UPET calculations with PET-MAD-S 1.6 gave the outward shift of the neighbours and defect formation energy of the 7 point defects in crystals that contain titanium tabulated below.

| crystal | crystal structure | defect | mean outward shift of neighbours (Å) | defect formation energy (eV) |
|---|---|---|---|---|
| Ti3MoSi4 | Pmmm | Mo-on-Ti antisite (site 3 of 3), −1.5% biaxial strain in the (010) plane, cell of 32 atoms | -0.028 | 1.231 |
| Ti2CN | R-3m | Ti vacancy, cell of 27 atoms | 0.067 | 6.303 |
| TiPd2PtSi4 | Pm | Pd-on-Ti antisite, cell of 32 atoms | 0.007 | 0.808 |
| Ti5Nb | P6/mmm | Ti-on-Nb antisite, cell of 36 atoms | 0.003 | -0.095 |
| TiTaAlC | P6_3mc | Ti vacancy, cell of 31 atoms | 0.045 | 4.615 |
| TiNb3C2N2 | P-6m2 | N vacancy, cell of 31 atoms | 0.033 | 2.686 |
| Ti3NbSi4 | Pmmm | Ti-on-Nb antisite, +1% biaxial strain in the (001) plane, cell of 32 atoms | -0.027 | -0.454 |

Where the outward shift of the neighbours is larger, the defect formation energy is mostly higher as well. Against this, the Ti-on-Nb antisite in Ti5Nb has a larger outward shift of the neighbours than the Mo-on-Ti antisite in Ti3MoSi4 (0.003 Å against -0.028 Å) but a lower defect formation energy (-0.095 eV against 1.231 eV). The largest outward shift of the neighbours belongs to the Ti vacancy in Ti2CN (0.067 Å), the smallest outward shift of the neighbours to the Mo-on-Ti antisite in Ti3MoSi4 (-0.028 Å). Of the crystals, 3 contain carbon. Their mean outward shift of the neighbours is 0.048 Å, against -0.011 Å for the rest.